Results for sheets that contain zirconium: ionisation energy, electron affinity and minimum direct gap

The ionisation energy, electron affinity and minimum direct gap of 6 sheets that contain zirconium were computed at the HSE06 level with VASP 6.6.1. The table below gives the results. Structure relaxation had been done earlier with r2SCAN+D3(BJ).

```
crystal,form,ionisation energy (eV),electron affinity (eV),minimum direct gap (eV)
ZrSn3Se8,2 layers,6.61,5.655,1.0
ZrHf2Se4S2,2 layers,6.25,4.848,2.1
ZrNCl,2 layers,7.24,4.417,3.2
ZrSnS4,single layer,7.23,6.037,1.8
ZrHfS4,3 layers,6.96,5.018,2.0
ZrHf2TiS8,3 layers,6.77,5.261,1.5
```

Where the electron affinity was larger, the minimum direct gap was usually smaller. An exception appeared between ZrSnS4 and ZrSn3Se8. The electron affinity was 6.037 eV for ZrSnS4 and 5.655 eV for ZrSn3Se8, but the minimum direct gap was 1.8 eV and 1.0 eV, so the minimum direct gap of ZrSnS4 was larger. Across the table, the minimum direct gap ranged from 1.0 eV for ZrSn3Se8 to 3.2 eV for ZrNCl.